# Calculated band gaps of crystals of space group Pmma

Using SIESTA at the PBE level, we obtain the band gaps of 11 crystals of space group Pmma, listed in the table. The structures come from a prior relaxation with r2SCAN. The mean atomic mass does not come from the calculations. It follows from the formula.

| crystal | band gap (eV) | mean atomic mass (u) |
|---|---|---|
| NbWCN | 0.0 | 75.69 |
| NbWPC | 0.0 | 79.93 |
| NbWAsC | 0.0 | 90.92 |
| NbWCO | 0.0 | 76.19 |
| HfSnS4 | 0.3 | 70.91 |
| YHfNO2 | 0.9 | 62.68 |
| LuZrNO2 | 0.9 | 62.44 |
| LuHfNO2 | 1.0 | 79.89 |
| LaHfNO2 | 1.3 | 72.68 |
| LaZrNO2 | 1.4 | 55.23 |
| HfTiO4 | 2.0 | 48.39 |

Sorting by mean atomic mass, we find that the band gap mostly falls as the mean atomic mass rises. A comparison of LuHfNO2 and HfSnS4 runs against this tendency. LuHfNO2 has the higher mean atomic mass of the two (79.89 u against 70.91 u), while its band gap (1.0 eV) is larger than that of HfSnS4 (0.3 eV). Another exception concerns LaHfNO2 and LuZrNO2. The mean atomic mass of LaHfNO2 reaches 72.68 u, while that of LuZrNO2 is 62.44 u, but the band gap of LaHfNO2 is larger at 1.3 eV compared with 0.9 eV for LuZrNO2. Grouping the 4 crystals that contain niobium gives a mean band gap of 0.0 eV. Outside this group the mean is 1.1 eV.